Films that contain copper: calculated work function, density of states near the Fermi level and net spin moment per atom

Collected here are the work function, density of states near the Fermi level and net spin moment per atom of 8 films that contain copper. None of the values is taken from experiment, since each was obtained in an r2SCAN calculation with VASP 6.6.1. As a preliminary step, the crystal structures had been relaxed with PBE, and these structures were then used unchanged.

| crystal | crystal structure | film | work function (eV) | DOS within 0.2 eV of the Fermi level (states/eV per atom) | net moment per atom (μB) |
|---|---|---|---|---|---|
| Na2CuO2(010) | Immm | 4.5 Å | 2.82 | 0.2 | 0.20 |
| AlCoCu(110) | half-Heusler | 3.9 Å | 4.24 | 0.6 | 0.45 |
| CoCu(11-20) | R-3m | 7.5 Å | 4.44 | 0.6 | 0.91 |
| Co3Cu2(001) | Immm | 19.0 Å | 4.50 | 0.8 | 1.09 |
| Al2CoCuRu2(100) | Cmmm | 4.1 Å | 4.53 | 0.7 | 0.59 |
| Co2Cu4Ag(100) | C2/m | 15.8 Å | 4.55 | 0.5 | 0.54 |
| CoNiCuSn(010) | P2_1/m | 4.3 Å | 4.58 | 0.7 | 0.55 |
| CoNiCu(010) | Imm2 | 3.6 Å | 4.71 | 0.7 | 0.91 |

The density of states near the Fermi level and the net spin moment per atom broadly rise together: crystals whose density of states near the Fermi level is higher usually also have a larger net spin moment per atom. Not all crystals follow the trend, as CoNiCuSn(010) and CoCu(11-20) show. The density of states near the Fermi level is higher for CoNiCuSn(010) (0.7 states/eV per atom versus 0.6 states/eV per atom), but the net spin moment per atom of CoNiCuSn(010), 0.55 μB, is smaller than that of CoCu(11-20), 0.91 μB. The calculated net spin moment per atom reaches its largest value for Co3Cu2(001), namely 1.09 μB, and its smallest for Na2CuO2(010), namely 0.20 μB.